We calculate the elastic constant C44 and Young's modulus of 12 crystals that contain yttrium with SevenNet-l3i5+D3(BJ), running SevenNet 0.13.0, and collect the results in this table.

| crystal | structure | C44 (GPa) | Young's modulus (GPa) |
|---|---|---|---|
| YAgF4 | R-3m | 14 | 60.8 |
| YPdSb | half-Heusler | 35 | 92.8 |
| Y2GaInN4 | P-42m | 39 | 93.6 |
| Y2ScAlN4 | P-42m | 52 | 105.1 |
| YPtSb | half-Heusler | 42 | 107.8 |
| La2YScO6 | R3 | 55 | 149.1 |
| LaY2ScO6 | R3 | 57 | 153.7 |
| Y2ScInO6 | R3 | 62 | 161.0 |
| Y3AlO6 | R3 | 69 | 170.8 |
| YSc2In2N5 | R3m | 96 | 257.0 |
| GdY2N3 | P-3m1 | 104 | 259.8 |
| YSc4N5 | R-3m | 141 | 333.0 |

A higher Young's modulus generally goes with a higher elastic constant C44 in this table. The tendency does not hold for YPtSb and Y2ScAlN4. Although YPtSb has a higher Young's modulus (107.8 GPa, against 105.1 GPa for Y2ScAlN4), its elastic constant C44 of 42 GPa is lower than the 52 GPa of Y2ScAlN4. For the 5 crystals that contain nitrogen, the Young's modulus averages 209.7 GPa, compared with 128.0 GPa for the rest.

Some of these crystals exist only on paper, and the calculations do not show whether all of them can be made.